Using PBE in VASP 6.6.1, we obtain the mean nearest-neighbour distance, c-axis Drude plasma energy and formation energy of 14 crystals of space group P4/nmm. The table below lists the results.

| crystal | mean nearest-neighbour distance (Å) | c-axis Drude plasma energy (eV) | formation energy (eV/atom) |
|---|---|---|---|
| NiPdGe | 2.419 | 3.1 | -0.45 |
| TiPdGe | 2.613 | 3.1 | -0.43 |
| PdMoGe | 2.609 | 3.7 | -0.10 |
| TiCd | 2.873 | 3.7 | -0.06 |
| TaPd | 2.715 | 3.7 | -0.36 |
| PdIrGe | 2.445 | 3.8 | -0.24 |
| AgIr | 2.710 | 3.9 | 0.19 |
| HfCd | 3.067 | 4.0 | -0.08 |
| ZrCd | 3.116 | 4.3 | -0.12 |
| CuIr | 2.599 | 4.7 | 0.06 |
| AgMo | 2.706 | 5.3 | 0.42 |
| NiPt | 2.544 | 5.5 | -0.04 |
| NiRu | 2.551 | 5.9 | 0.10 |
| TaW | 2.786 | 7.1 | -0.07 |

The series TiCd 3.7 eV, ZrCd 4.3 eV, HfCd 4.0 eV differs only in one element, taken from successive rows of one group, and the c-axis Drude plasma energy does not follow a single direction. In most cases, a crystal with a higher c-axis Drude plasma energy also has a higher formation energy. TaW and AgIr go against this tendency: TaW has the higher c-axis Drude plasma energy (7.1 eV against 3.9 eV), yet its formation energy is lower (-0.07 eV/atom against 0.19 eV/atom). The 5 crystals that contain palladium have a mean c-axis Drude plasma energy of 3.5 eV, the others a mean of 4.9 eV.